**On the mean nearest-neighbour distance and density of crystals of two elements**

Calculated values of the mean nearest-neighbour distance and density are given below for 15 crystals of two elements. They were obtained with r2SCAN, using VASP. No calculation enters the mean atomic mass, which is fixed by the formula of each crystal.

```
crystal  structure  mean nearest-neighbour distance (Å)  mean atomic mass (u)  density (g/cm³)
TiF2      fluorite                               2.2272                    29              4.2
MnAu     CsCl type                               2.7798                   126             12.6
IrSe2         C2/m                               2.4675                   117              9.9
ReB3          R-3m                               1.8341                    55             10.0
Ti2Ni        Fd-3m                               2.5166                    51              5.8
Si5C3        P-43m                               1.9895                    22              2.9
CuSn     CsCl type                               2.8791                    91              8.2
HgO      rock salt                               2.4377                   108             12.4
CoSi         P2_13                               2.2937                    44              6.9
TaAl3         Cmmm                               2.7262                    65              6.7
SO3           R-3c                               1.6714                    20              4.3
Pt6Si5      P2_1/m                               2.3993                   119             12.9
AlNi4         I4/m                               2.4407                    52              8.0
ZrCr2     P6_3/mmc                               2.6179                    65              7.3
Si3Ge       P2_1/m                               2.3660                    39              3.1
```

Crystals with a larger mean nearest-neighbour distance tend to have a higher mean atomic mass as well. The tendency does not hold for TaAl3 and Pt6Si5. Here TaAl3 has the larger mean nearest-neighbour distance (2.7262 Å, against 2.3993 Å for Pt6Si5), but its mean atomic mass, 65 u, is lower than the 119 u found for Pt6Si5. Although Pt6Si5 and Si3Ge hardly differ in the mean nearest-neighbour distance, at 2.3993 Å and 2.3660 Å, a clear difference is seen in the mean atomic mass, at 119 u and 39 u. The mean nearest-neighbour distance ranges from 1.6714 Å for SO3 to 2.8791 Å for CuSn.